The 18 films with (100) faces that contain tellurium below are listed with their band gap and surface energy, computed by r2SCAN in VASP.

```
crystal          crystal structure    film  band gap (eV)  surface energy (J/m²)
ZnCdTe2(100)                Pmn2_1   4.5 Å           2.84                   0.22
Cu2SnTe3(100)                 Imm2   4.3 Å           0.47                   0.31
Zn4TeSe2S(100)               I-42m  11.4 Å           1.04                   0.90
SnPb2Te2Se(100)               Imm2   8.9 Å           0.74                   0.25
In3SbTe2(100)                 Immm   4.3 Å           0.00                   0.32
SnPbTeS(100)                  Pmmn   4.4 Å           1.02                   0.17
Sc5GeTe4(100)                 I4/m  18.2 Å           0.00                   0.80
BaTeS2(100)                P-42_1m   3.6 Å           1.28                   0.45
CdAg2SiTe4(100)              I-42m  12.5 Å           1.01                   0.45
Zn3TeSeS(100)                 Imm2   6.1 Å           1.97                   0.41
Sc2GeTe4(100)                I-4m2   5.8 Å           0.94                   0.20
Cu3SbTe4(100)                I-42m   9.0 Å           0.00                   0.49
Cu2SiTe3(100)                 Imm2   6.3 Å           0.00                   0.31
TaTe4(100)                  P4/mcc   6.6 Å           0.00                   0.12
ZnCdHgTe3(100)                Imm2   6.7 Å           1.46                   0.26
La4InTe3(100)               I4/mmm   9.6 Å           0.00                   0.53
GaTlTe2(100)                I4/mcm   8.4 Å           1.12                   0.18
Cd2TeSe(100)                P4/nmm   4.2 Å           0.97                   0.30
```

The surface energy is highest for Zn4TeSe2S(100) and lowest for TaTe4(100), at 0.90 J/m² and 0.12 J/m² respectively. Sorting by surface energy does not bring the values of band gap into any recognizable order.